**Crystals of two elements and their calculated volume per atom, linear thermal expansion coefficient at 300 K and bulk modulus**

We calculate the volume per atom, linear thermal expansion coefficient at 300 K and bulk modulus of 12 crystals of two elements with PBEsol, using Quantum ESPRESSO 7.5, and collect the values in the table below.

```
crystal     structure  volume per atom (Å³)  linear thermal expansion at 300 K (×10⁻⁶/K)  bulk modulus (GPa)
Ru2P     antifluorite                13.768                                            7                 271
WP            WC type                14.252                                            5                 261
Nb3Os           Pm-3n                16.646                                            5                 243
AlMo3           Pm-3n                14.856                                            6                 240
TiB         rock salt                11.314                                            6                 185
Al2Ir          P4/mmm                16.842                                            6                 154
AlCu          WC type                13.187                                           16                 125
CaPd2     cubic Laves                18.362                                           12                 110
La2O3            R-3c                17.192                                            8                 107
ScCu        CsCl type                16.424                                           13                 100
Al3In      Cu3Au type                18.631                                           27                  65
Mg3Sb2           C2/m                25.746                                           17                  45
```

On the whole, the bulk modulus falls as the linear thermal expansion coefficient at 300 K rises, with some exceptions. Compared with Nb3Os, Ru2P has a larger linear thermal expansion coefficient at 300 K, 7 ×10⁻⁶/K against 5 ×10⁻⁶/K, but a bulk modulus that is higher, 271 GPa against 243 GPa. Likewise, AlCu has a larger linear thermal expansion coefficient at 300 K than La2O3 (16 ×10⁻⁶/K versus 8 ×10⁻⁶/K) and still has a bulk modulus that is higher, with 125 GPa against 107 GPa.